**Calculated maximum atomic spin moment and gap between filled and empty levels: point defects in crystals that contain silicon**

The following 7 point defects in crystals that contain silicon are listed with their maximum atomic spin moment and gap between filled and empty levels, as calculated in the unnamed plane-wave code with r2SCAN+D3(BJ). The calculations use structures relaxed earlier with PBEsol.

| crystal | crystal structure | defect | max. spin moment of an atom (μB) | gap between filled and empty levels (eV) |
|---|---|---|---|---|
| SiGeSn2O8 | P2 | In-doped, cell of 48 atoms | 0.11 | 0.0 |
| SiGe3Sn2N8 | Cm | Sn vacancy (4-fold site), cell of 27 atoms | 0.64 | 0.1 |
| SiGeO4 | C222_1 | Sb-doped, cell of 24 atoms | 0.23 | 1.0 |
| Y2SiGeO7 | Cm | Si vacancy, cell of 54 atoms | 1.09 | 1.5 |
| Si2N2O | Cmc2_1 | Si vacancy, cell of 29 atoms | 0.61 | 0.6 |
| ThHfSi2O8 | I-4m2 | F-doped, cell of 36 atoms | 0.23 | 0.8 |
| Mg2HfSiO6 | R3 | Ga-doped, cell of 40 atoms | 0.09 | 0.0 |

Maximum atomic spin moment and gap between filled and empty levels tend to rise together: where maximum atomic spin moment is larger, gap between filled and empty levels is mostly larger. The Sn vacancy in SiGe3Sn2N8 and Sb-doped SiGeO4 depart from this. The maximum atomic spin moment of the Sn vacancy in SiGe3Sn2N8 is larger (0.64 μB against 0.23 μB), but its gap between filled and empty levels is smaller (0.1 eV against 1.0 eV). The Si vacancy in Y2SiGeO7 has the largest maximum atomic spin moment in the table (1.09 μB), Ga-doped Mg2HfSiO6 the smallest (0.09 μB).